### Computed values for crystals of space group Imm2: density and band gap

This table gives 11 crystals of space group Imm2 and their density and band gap. All values come from r2SCAN calculations run in the unnamed plane-wave code.

| crystal | density (g/cm³) | band gap (eV) |
|---|---|---|
| Zn2BeTe3 | 5.46 | 2.40 |
| CdSiO3 | 6.42 | 2.27 |
| MgZnCdTe3 | 4.99 | 1.79 |
| ZnCd2SeS2 | 4.92 | 1.58 |
| BaSrPb2O6 | 7.97 | 0.49 |
| Al8Ni2CuAgPt4 | 9.69 | 0.00 |
| CoNiIrSi6 | 6.54 | 0.00 |
| Hg3Te2Se | 7.75 | 0.00 |
| TiAu7Pt | 17.43 | 0.00 |
| ZrAu7Pt | 17.34 | 0.00 |
| HfAu7Pt | 18.36 | 0.00 |

Of the crystals in the table, HfAu7Pt has the highest density, at 18.36 g/cm³. ZnCd2SeS2 has the lowest, at 4.92 g/cm³. Most crystals with a larger band gap show a lower density.

Zn2BeTe3 goes against this tendency when set beside ZnCd2SeS2. Its band gap is larger (2.40 eV against 1.58 eV). Its density is higher (5.46 g/cm³ against 4.92 g/cm³). The table holds 3 crystals that contain gold. The mean density is 17.71 g/cm³ for these and 6.72 g/cm³ for the rest.